Formation energy, Debye temperature and shear modulus in a set of crystals that contain niobium

Calculations with PET-OMat-S, run in UPET, provide the formation energy, Debye temperature and shear modulus of the 15 crystals that contain niobium listed below. Whether each of these crystals can actually be made is not settled by such calculations, and some are known only on paper.

| crystal | formation energy (eV/atom) | elastic Debye temperature (K) | shear modulus (GPa) |
|---|---|---|---|
| NbVCN (Pmm2) | -0.68 | 787.9 | 184.9 |
| HfTaNbC3 (P-3m1) | -0.75 | 573.9 | 179.2 |
| Ta2NbC3 (C2/c) | -0.60 | 559.5 | 173.0 |
| TaNbW2C4 (P2/m) | -0.17 | 537.3 | 169.4 |
| Ta3Nb3C2N4 (Cm) | -0.84 | 565.7 | 159.8 |
| TaNbCr2N2 (P4mm) | -0.73 | 573.8 | 149.8 |
| Ta3NbCo8 (R3m) | -0.21 | 438.3 | 115.1 |
| Nb2Co3Ru3 (P-4m2) | -0.12 | 440.0 | 101.3 |
| TiNb2CrN4 (P2/m) | -1.01 | 580.4 | 99.2 |
| TaNb4Ru5 (P2/m) | -0.24 | 357.5 | 79.5 |
| TaNbW2 (C2/m) | -0.04 | 269.6 | 67.1 |
| ZrHfNbNiSi4 (Pm) | -0.55 | 397.4 | 62.9 |
| HfNbSi2 (Pmmm) | -0.39 | 350.8 | 58.8 |
| Nb6SiPb (Pm-3) | -0.09 | 313.3 | 55.0 |
| Nb3Al (Pm-3n) | -0.18 | 262.8 | 29.6 |

The Debye temperature is highest for NbVCN, with 787.9 K, and lowest for Nb3Al, with 262.8 K. As a rule, those crystals whose Debye temperature is higher also have a shear modulus that is higher.

Not every crystal fits. TiNb2CrN4 has a higher Debye temperature than TaNbW2C4 (580.4 K against 537.3 K), but a lower shear modulus (99.2 GPa against 169.4 GPa). Averaged over the 4 crystals that contain nitrogen, the Debye temperature is 627.0 K. For the remaining crystals the average is 409.1 K. Although the Debye temperature of HfTaNbC3 (573.9 K) is close to that of TiNb2CrN4 (580.4 K), the two differ markedly in shear modulus, with 179.2 GPa and 99.2 GPa.